## Shear modulus and elastic constant C13 for a set of crystals that contain carbon

PET-OMat-S calculations in UPET gave the shear modulus and elastic constant C13 listed here for 11 crystals that contain carbon.

| crystal | structure | shear modulus (GPa) | C13 (GPa) |
|---|---|---|---|
| SiGe3C | R3m | 52.41 | 41.66 |
| Si4GeC | P3m1 | 55.95 | 53.79 |
| ZnFeC2O6 | R-3 | 51.70 | 58.96 |
| Ti4CS | I-4m2 | 45.90 | 67.85 |
| Si3GeC2 | P3m1 | 53.15 | 101.09 |
| Ti3Ta3Al2C4 | P-3m1 | 126.23 | 102.48 |
| HfTa2C3 | I4/mmm | 188.74 | 117.28 |
| Si6GeC7 | I-4m2 | 175.85 | 118.59 |
| ZrNbMoC2 | R3m | 105.07 | 130.19 |
| HfTi3CN3 | R3m | 160.13 | 156.35 |
| Ta2W3CN4 | P-6m2 | 146.70 | 222.18 |

- Crystals with a higher shear modulus mostly have a higher elastic constant C13 as well.
- HfTa2C3 goes against this: its shear modulus is higher than that of Ta2W3CN4 (188.74 GPa against 146.70 GPa), yet its elastic constant C13 is lower (117.28 GPa against 222.18 GPa).
- The 3 crystals that contain tantalum average 153.89 GPa in shear modulus, the others 87.52 GPa.